For 6 sheets that contain selenium we calculated the effective hole mass, energy above the bulk and ionisation energy with r2SCAN+D3(BJ) in VASP 6.6.1, and the table collects those values.

```
crystal             form  hole mass (mₑ)  energy above the bulk (J/m²)  ionisation energy (eV)
AgSbP2Se6       2 layers            1.02                          0.29                   5.546
ZrHf4Se10   single layer            0.20                          0.34                   5.908
ZrHf2Se6    single layer            0.20                          0.34                   5.923
Hf2Se3S     single layer            0.21                          0.33                   6.025
Pt2SnSe4S2  single layer            1.01                          0.31                   6.262
Hf3SeS5         3 layers            0.27                          0.34                   6.524
```

If you sort by effective hole mass, the energy above the bulk mostly goes down, so a larger effective hole mass tends to come with a lower energy above the bulk. Against the trend, Hf3SeS5 has a larger effective hole mass than Hf2Se3S, 0.27 mₑ against 0.21 mₑ, and an energy above the bulk that is higher, 0.34 J/m² against 0.33 J/m².